All 8 crystals that contain lanthanum in the table were run with LDA in VASP, and the columns give formation energy and maximum atomic spin moment.

| crystal | structure | formation energy (eV/atom) | max. spin moment of an atom (μB) |
|---|---|---|---|
| La2ScFeO6 | P4/mmm | -3.26 | 2.000 |
| La2RuBiO6 | Fm-3m | -2.19 | 0.480 |
| La2AlFeO6 | Fm-3m | -3.26 | 0.861 |
| La2ScV | Pmm2 | 0.50 | 1.561 |
| La2InRuO6 | Fm-3m | -2.48 | 0.449 |
| La2TiFeO6 | P4/mmm | -3.27 | 0.854 |
| Ba2LaRu3O9 | P-3m1 | -2.26 | 0.360 |
| La2ScFeS6 | P4/mmm | -1.56 | 2.008 |

La2ScV has the highest formation energy here (0.50 eV/atom), and La2TiFeO6 the lowest (-3.27 eV/atom). No clear trend links maximum atomic spin moment to formation energy in this set. Splitting the table, the 3 crystals that contain scandium average -1.44 eV/atom in formation energy, and the others -2.69 eV/atom. Take La2ScFeO6 and La2ScFeS6: almost equal in maximum atomic spin moment, at 2.000 μB and 2.008 μB, but clearly apart in formation energy, at -3.26 eV/atom and -1.56 eV/atom.